Table of formation energy, volume per atom and minimum direct gap for crystals of three elements

For 12 crystals of three elements, PBEsol calculations in SIESTA 5.4.2 yield the formation energy, volume per atom and minimum direct gap shown in the table. The formula alone sets the mean atomic mass, so this column is not a calculated result.

| crystal | structure | formation energy (eV/atom) | volume per atom (Å³) | minimum direct gap (eV) | mean atomic mass (u) |
|---|---|---|---|---|---|
| Li4ZnP2 | R-3m | −0.49 | 17.99 | 1.720 | 22.16 |
| HfSi3O8 | Cmmm | −2.94 | 9.02 | 3.125 | 32.56 |
| ZnWO4 | P2/c | −2.07 | 10.96 | 2.821 | 52.20 |
| YAlO3 | P6_3/mmc | −3.39 | 11.76 | 3.878 | 32.78 |
| Na2SeO | P31m | −1.04 | 19.19 | 1.088 | 35.24 |
| Mg3Cd3P4 | P-42m | −0.11 | 22.61 | 0.311 | 53.40 |
| MgMnO3 | I4/mcm | −2.20 | 9.41 | 0.383 | 25.45 |
| BaMg2Bi2 | P-3m1 | −0.67 | 33.65 | 0.573 | 120.78 |
| Zn3Sn2O5 | R3m | −1.37 | 13.80 | 0.638 | 51.36 |
| ZrTi3O8 | C222 | −3.28 | 12.10 | 2.215 | 30.23 |
| YTaO4 | P2_1 | −3.37 | 11.71 | 3.208 | 55.64 |
| CaSO4 | F-43m | −2.13 | 25.31 | 5.476 | 22.69 |

Crystals with a larger minimum direct gap mostly have a lower formation energy. One exception is Li4ZnP2 compared with MgMnO3. Its minimum direct gap is larger (1.720 eV against 0.383 eV), while its formation energy is higher (−0.49 eV/atom against −2.20 eV/atom). Crystals that contain magnesium, 3 in all, average 0.422 eV in minimum direct gap, against 2.685 eV for the remainder. CaSO4 tops the table in minimum direct gap with 5.476 eV. Mg3Cd3P4 sits at the bottom with 0.311 eV.